### Table of formation energy, volume per atom and density for crystals that contain copper

We calculated formation energy, volume per atom and density for 13 crystals that contain copper. The method was PBE. The program was VASP 6.6.1. The results are listed below. The column of mean atomic mass comes from the chemical formula alone.

```
crystal             mean atomic mass (u)  formation energy (eV/atom)  volume per atom (Å³)  density (g/cm³)
CaTiCuO4 (I4mm)                       31                      -2.100                  11.2              4.6
ZnCo4CuS8 (F-43m)                     44                      -0.460                  15.6              4.7
InCu7O4 (P2/m)                        52                      -0.433                  14.7              5.9
TiNi2Cu (Heusler)                     57                      -0.285                  12.3              7.7
Al8Cu2PtIr (C222)                     61                      -0.439                  15.5              6.5
MnCu5 (P2/m)                          62                       0.077                  12.3              8.4
AlGaCu2Se4 (P-3m1)                    67                      -0.362                  23.2              4.8
NiCu6Pt (P4/mmm)                      79                      -0.057                  12.3             10.7
Cu5AgSn2 (Pmm2)                       83                       0.026                  15.5              8.9
Cu5Hg (P3m1)                          86                       0.199                  14.1             10.2
Cu7Ag2Sn2Bi (P3m1)                    92                       0.129                  16.4              9.4
TaCu (CsCl type)                     122                       0.202                  15.2             13.4
Cu3Au3Sn2 (Pm)                       127                      -0.028                  17.5             12.1
```

Where the density is higher, the formation energy is usually higher too. Compare NiCu6Pt with MnCu5. The density of NiCu6Pt, 10.7 g/cm³, is higher than the 8.4 g/cm³ of MnCu5. The formation energy of NiCu6Pt, -0.057 eV/atom, is lower than the 0.077 eV/atom of MnCu5. This goes against the tendency. The formation energy ranges from -2.100 eV/atom for CaTiCuO4 to 0.202 eV/atom for TaCu. Expect small errors from PBE. Volumes come out slightly large, and densities slightly low.